Calculated values of change in volume per atom, substitution energy and distance to the site's neighbours are given for 7 phosphorus-doped crystals that contain boron. The calculations used PBEsol in VASP.

| crystal | crystal structure | defect | change in volume (%) | substitution energy (eV) | mean distance to neighbours (Å) |
|---|---|---|---|---|---|
| TaFeB | P-62m | P-doped, cell of 27 atoms | 2.0 | -0.51 | 2.26 |
| Ni2B | I4/mcm | P-doped, cell of 24 atoms | 3.3 | -0.16 | 2.21 |
| Mn2B | I4/mcm | P-doped, cell of 24 atoms | 2.8 | 0.51 | 2.20 |
| Co2B | I4/mcm | P-doped, cell of 24 atoms | 2.8 | -0.11 | 2.19 |
| CrB | Cmcm | P-doped, cell of 24 atoms | 3.4 | 1.43 | 1.96 |
| SrHfB2C2 | P-3m1 | P-doped, cell of 24 atoms | 4.8 | 0.73 | 1.90 |
| VB2 | P6/mmm | P-doped, cell of 24 atoms | 4.0 | 3.37 | 1.86 |

P-doped VB2 has the highest substitution energy (3.37 eV), while P-doped TaFeB has the lowest substitution energy (-0.51 eV). Where the distance to the site's neighbours is larger, the substitution energy is mostly lower. For P-doped Mn2B and P-doped Co2B the order is different: P-doped Mn2B has the larger distance to the site's neighbours (2.20 Å versus 2.19 Å), while its substitution energy (0.51 eV) is higher than that of P-doped Co2B (-0.11 eV). Energies are given for neutral defects, taking the pure elements as the source and sink of atoms.